Computed distance to the site's neighbours and substitution energy of point defects in crystals that contain aluminium

The following 14 point defects in crystals that contain aluminium were calculated with PBE in VASP, and the table reports their distance to the site's neighbours and substitution energy.

| crystal | crystal structure | defect | mean distance to neighbours (Å) | substitution energy (eV) |
|---|---|---|---|---|
| Al6CuAg | Pmmm | Zn-doped, cell of 32 atoms | 2.80 | 0.292 |
| Al3Ir | P6_3/mmc | Mo-doped, cell of 48 atoms | 2.76 | -0.101 |
| Al2O3 | C2/m | Hg-doped, cell of 30 atoms | 2.26 | 9.303 |
| Al2B3P5 | R3m | Ti-doped, cell of 30 atoms | 2.33 | 0.247 |
| Ca4AlBi | P4mm | Y-doped, cell of 24 atoms | 3.37 | 0.560 |
| CsAl3 | I-4m2 | Pb-doped, cell of 24 atoms | 2.83 | 0.145 |
| AlInS3 | R32 | Zn-doped, cell of 30 atoms | 2.59 | 1.074 |
| AlMo3 | Pm-3n | Ru-doped, cell of 32 atoms | 2.78 | 1.733 |
| Al4W | Cm | Si-doped, cell of 30 atoms | 2.78 | -0.045 |
| BaCaAl8 | Cmmm | Cs-doped, cell of 40 atoms | 3.53 | 1.982 |
| AlGaSbAs | Cm | Cd-doped, cell of 32 atoms | 2.72 | 0.551 |
| BaAl9Fe2 | P6/mmm | Ga-doped, cell of 24 atoms | 2.63 | 1.700 |
| Al2GaInN4 | P-42m | Mg-doped, cell of 32 atoms | 2.06 | -0.274 |
| Mn4Al11 | P-1 | Mo-doped, cell of 30 atoms | 2.68 | 0.262 |

In this set of crystals, the substitution energy shows no clear dependence on the distance to the site's neighbours. Of all entries, Cs-doped BaCaAl8 shows the largest distance to the site's neighbours (3.53 Å). At the other end stands Mg-doped Al2GaInN4, with 2.06 Å.

All defects considered here are neutral. Their energies are given for atoms exchanged with the pure elements.